We calculate the formation energy and shear modulus of 10 crystals that contain selenium with PBEsol in VASP, and the following table reports the results.

| crystal | formation energy (eV/atom) | shear modulus (GPa) |
|---|---|---|
| Ga4Si2SeS (I-4) | -0.242 | 36 |
| CdHg2SeS2 (Cmc2_1) | -0.310 | 15 |
| Ga2Ag2TeSe3 (Fmm2) | -0.327 | 18 |
| GePb3Se4 (Pm-3m) | -0.423 | 33 |
| Pb2SeS (Pmmn) | -0.538 | 31 |
| Na2BeSnSe4 (I-42m) | -0.683 | 7 |
| Mg3Hg2Se5 (I-4m2) | -0.800 | 15 |
| Mg2ZnHgSe4 (Cm) | -0.804 | 16 |
| MgCdSe2 (P-6m2) | -0.819 | 15 |
| Ca3MgSe4 (Pm-3m) | -1.810 | 36 |

The mean shear modulus is 15 GPa among the 3 crystals that contain mercury and 25 GPa among the others. In this table the formation energy and the shear modulus show no clear relation.